Crystals that contain zinc: volume per atom, elastic constant C13 and Poisson's ratio

Here are volume per atom, elastic constant C13 and Poisson's ratio for 11 crystals that contain zinc. The calculations used PET-OMat-S and were carried out in UPET 0.3.1.

| crystal | volume per atom (Å³) | C13 (GPa) | Poisson's ratio |
|---|---|---|---|
| MnZnAlCu (P4mm) | 13.189 | 103 | 0.29 |
| Zn2CuAuGe2 (R3m) | 17.844 | 74 | 0.41 |
| ZnNiC2O6 (R-3) | 9.567 | 69 | 0.29 |
| Sc2ZnPb (P4/mmm) | 21.686 | 59 | 0.37 |
| ZnNiGe2 (P-3m1) | 16.261 | 49 | 0.34 |
| ZnCdF4 (I4_1/a) | 13.188 | 49 | 0.41 |
| LaZnAg (P-6m2) | 23.901 | 41 | 0.35 |
| Zn2Be2SeS3 (P3m1) | 18.118 | 41 | 0.28 |
| ZnGeAs2 (I-42d) | 23.553 | 40 | 0.23 |
| ZnAlSbSe (R3m) | 27.099 | 27 | 0.27 |
| Mg2ZnCdTe4 (P3m1) | 33.764 | 22 | 0.33 |

The volume per atom ranges from 9.567 Å³ for ZnNiC2O6 to 33.764 Å³ for Mg2ZnCdTe4. A larger volume per atom tends to go with a lower elastic constant C13. Zn2CuAuGe2 and ZnCdF4 are one exception to this. The volume per atom of Zn2CuAuGe2 is larger (17.844 Å³ against 13.188 Å³). Its elastic constant C13 is higher (74 GPa against 49 GPa). MnZnAlCu and ZnCdF4 share almost the same volume per atom: 13.189 Å³ against 13.188 Å³. Their elastic constant C13 differs clearly: 103 GPa against 49 GPa.